Below are band gaps of 9 crystals that contain germanium. We calculated them with VASP at the SCAN level. Before these calculations, all structures had been relaxed with r2SCAN. Note on the mass column: these values come from the formulas, not from the calculations.

| crystal | structure | mean atomic mass (u) | band gap (eV) |
|---|---|---|---|
| GeO2 | P6_222 | 35 | 3.777 |
| GeO2 | rutile | 35 | 2.264 |
| SiGeSn2O8 | Cmm2 | 39 | 2.170 |
| Ge5SnC6 | Cm | 46 | 1.647 |
| Ge4Te3Se | C2/m | 94 | 0.242 |
| Cu2HgGeS4 | I-42m | 66 | 0.228 |
| Si3Ge2PbC2 | Amm2 | 58 | 0.000 |
| RhGe | Pnma | 88 | 0.000 |
| Al3Pd4Ge | R3 | 72 | 0.000 |

On the whole, the mean atomic mass is lower in crystals whose band gap is larger. Ge4Te3Se breaks the pattern when set beside Si3Ge2PbC2. Its band gap is larger (0.242 eV against 0.000 eV). Its mean atomic mass, however, is higher (94 u against 58 u). The mean band gap is 2.737 eV for the 3 crystals that contain oxygen. It is 0.353 eV for all other entries.